The table lists the density, transverse speed of sound, Poisson's ratio and Young's modulus of 10 crystals of space group P4/mmm that contain sulfur, calculated with PBEsol in VASP.

```
crystal,density (g/cm³),transverse speed of sound (km/s),Poisson's ratio,Young's modulus (GPa)
HgPbS2,8.53,1.72,0.3317,67
Sr2TeS,4.38,2.46,0.2389,66
La2SeS,6.24,2.52,0.2956,103
SrPbS2,5.70,2.34,0.2683,79
MgPbS2,5.52,2.60,0.2584,94
WSO2,6.07,3.91,0.2811,237
Pt2SeS,12.54,1.65,0.4022,96
LaYS2,5.38,2.87,0.2991,115
ScMnS2,4.10,3.34,0.2669,116
BaMgS2,3.60,2.90,0.2642,77
```

Pt2SeS has the highest density in the table, at 12.54 g/cm³, and BaMgS2 the lowest, at 3.60 g/cm³. The density and the Poisson's ratio mostly increase together across the table.

Sr2TeS and BaMgS2 go the other way. Sr2TeS has the higher density, 4.38 g/cm³ against 3.60 g/cm³, and still its Poisson's ratio is lower, 0.2389 against 0.2642. The pair of SrPbS2 and LaYS2 likewise runs against the trend. Although SrPbS2 has a higher density (5.70 g/cm³, against 5.38 g/cm³), its Poisson's ratio is lower, at 0.2683 compared with 0.2991 for LaYS2.